This data set lists the longitudinal speed of sound and heat capacity at 300 K of 12 crystals of the Cu3Au type that contain rhodium. All values were calculated with PET-OMAD-S in UPET.

```
crystal  longitudinal speed of sound (km/s)  isobaric heat capacity at 300 K (J/(K·mol of atoms))
AgRh3                                   5.5                                                 24.43
Cu3Rh                                   5.0                                                 24.23
HfRh3                                   5.2                                                 24.17
CuRh3                                   5.7                                                 24.08
PdRh3                                   5.9                                                 24.01
Al3Rh                                   6.2                                                 23.08
TiRh3                                   6.1                                                 23.80
PtRh3                                   5.8                                                 24.00
VRh3                                    6.5                                                 23.76
ZrRh3                                   5.6                                                 24.18
Au3Rh                                   3.6                                                 25.12
TaRh3                                   5.7                                                 23.89
```

As a rule, though not without exception, a higher heat capacity at 300 K is accompanied by a lower longitudinal speed of sound in this set. The trend does not hold for PdRh3 and TaRh3. Although PdRh3 has the higher heat capacity at 300 K of the two (24.01 J/(K·mol of atoms) versus 23.89 J/(K·mol of atoms)), its longitudinal speed of sound of 5.9 km/s is higher than that of TaRh3 (5.7 km/s).